### Values of density and band gap obtained for crystals of space group C2

The following table contains the density and band gap of 10 crystals of space group C2. These values were obtained by calculation with PBEsol, run in the unnamed plane-wave code.

\begin{tabular}{lrr}
\hline
crystal & density (g/cm³) & band gap (eV) \\
\hline
Nb4AsP3 & 7.021 & 0.0 \\
Ti2NiSi2Ge & 5.628 & 0.0 \\
Si5C7 & 3.208 & 0.0 \\
Ta3WSi8 & 9.119 & 0.0 \\
AgAuSn6Bi2 & 9.169 & 0.0 \\
Ge9Pb & 7.257 & 0.0 \\
CaMn2Si4O12 & 3.557 & 0.4 \\
Si4C & 2.682 & 0.4 \\
Sn3CO8 & 5.547 & 1.1 \\
Al3Ga2P5 & 3.064 & 1.5 \\
\hline
\end{tabular}

The highest density in the table was that of AgAuSn6Bi2 (9.169 g/cm³), and the lowest was that of Si4C (2.682 g/cm³). Crystals with a larger band gap tended to have a lower density. Compared with Si5C7, Sn3CO8 had a larger band gap, 1.1 eV against 0.0 eV, and yet a higher density, 5.547 g/cm³ against 3.208 g/cm³, contrary to the tendency.

It should be kept in mind that calculations of this kind did not establish that each crystal could be prepared, and some existed only in theory.